### Crystals of two elements: density of states near the Fermi level, degree of spin polarisation near the Fermi level and maximum atomic spin moment

We used VASP with optPBE-vdW to calculate the density of states near the Fermi level, degree of spin polarisation near the Fermi level and maximum atomic spin moment of 6 crystals of two elements. The table shows what came out. We did not need any calculation for the mean atomic mass, because it comes straight from the formula.

```
crystal             DOS within 0.2 eV of the Fermi level (states/eV per atom)  degree of spin polarisation (%)  mean atomic mass (u)  max. spin moment of an atom (μB)
MnIn2 (P4/mmm)                                                          0.639                            23.82                  94.9                             2.507
Ni3Pt (Cu3Au type)                                                      1.677                            65.73                  92.8                             0.696
MnGa2 (P4/mmm)                                                          0.457                             8.91                  64.8                             1.627
FeNi (P4/mmm)                                                           0.645                            46.96                  57.3                             2.632
MnAl2 (P4/mmm)                                                          0.526                            12.21                  36.3                             1.487
MnB (I4_1/amd)                                                          0.690                            21.17                  32.9                             1.758
```

Knowing the density of states near the Fermi level of a crystal in this table does not tell us much about its maximum atomic spin moment. The maximum atomic spin moment ranges from 0.696 μB for Ni3Pt up to 2.632 μB for FeNi.